### Computed values of distance to the site's neighbours, change in volume per atom and substitution energy across point defects in crystals that contain silicon

Listed below are 14 point defects in crystals that contain silicon together with their distance to the site's neighbours, change in volume per atom and substitution energy. Each value is the result of a PBEsol calculation performed in VASP.

| crystal | crystal structure | defect | mean distance to neighbours (Å) | change in volume (%) | substitution energy (eV) |
|---|---|---|---|---|---|
| La3Si2 | P4/mbm | As-doped, cell of 30 atoms | 2.667 | -0.12 | -1.3 |
| CdSiAs2 | I-42d | In-doped, cell of 32 atoms | 2.660 | 0.88 | 0.7 |
| WSi2 | I4/mmm | Mo-doped, cell of 27 atoms | 2.608 | -0.07 | -0.5 |
| Si | diamond | Sb-doped, cell of 54 atoms | 2.558 | 0.85 | 0.9 |
| SiSn | zinc blende | As-doped, cell of 32 atoms | 2.488 | -0.70 | 0.6 |
| Si3GeC2 | I-4m2 | As-doped, cell of 30 atoms | 2.322 | 0.75 | 0.2 |
| ZnCuAgSiTe4 | I-4 | B-doped, cell of 32 atoms | 2.310 | -2.57 | 1.1 |
| MoSi3C4 | P3m1 | P-doped, cell of 32 atoms | 2.183 | 3.18 | 1.2 |
| CaMgSi2O6 | C2/c | Zn-doped, cell of 40 atoms | 2.100 | 0.25 | 3.2 |
| Si3Sn3N8 | P-6 | In-doped, cell of 28 atoms | 2.084 | 4.14 | 4.6 |
| Si2Ge3SnN8 | Pm | Sb-doped, cell of 28 atoms | 2.072 | 4.88 | 4.9 |
| SiGe3Sn2N8 | Pm | Sb-doped, cell of 28 atoms | 2.059 | -0.18 | 1.9 |
| SiGe4SnN8 | C2/m | Ga-doped, cell of 28 atoms | 1.959 | 0.62 | 0.5 |
| Si3N4 | P6_3/m | Ga-doped, cell of 28 atoms | 1.871 | 2.19 | 3.6 |

As a rule, the crystals whose distance to the site's neighbours is larger are those whose substitution energy is lower. The tendency is not without exceptions. Not every pair follows the trend, however. P-doped MoSi3C4 has a larger distance to the site's neighbours than Ga-doped SiGe4SnN8, with 2.183 Å compared with 1.959 Å, but its substitution energy of 1.2 eV is higher than the 0.5 eV of Ga-doped SiGe4SnN8. The comparison of In-doped CdSiAs2 with As-doped Si3GeC2 gives a further counterexample. Here In-doped CdSiAs2 has the larger distance to the site's neighbours (2.660 Å versus 2.322 Å), and its substitution energy, at 0.7 eV, is nevertheless higher than the value of 0.2 eV for As-doped Si3GeC2. Of the crystals in the table, Sb-doped Si2Ge3SnN8 has the highest substitution energy at 4.9 eV, and As-doped La3Si2 the lowest at -1.3 eV.

All defects are treated as neutral, and their energies refer to atoms exchanged with the pure elements.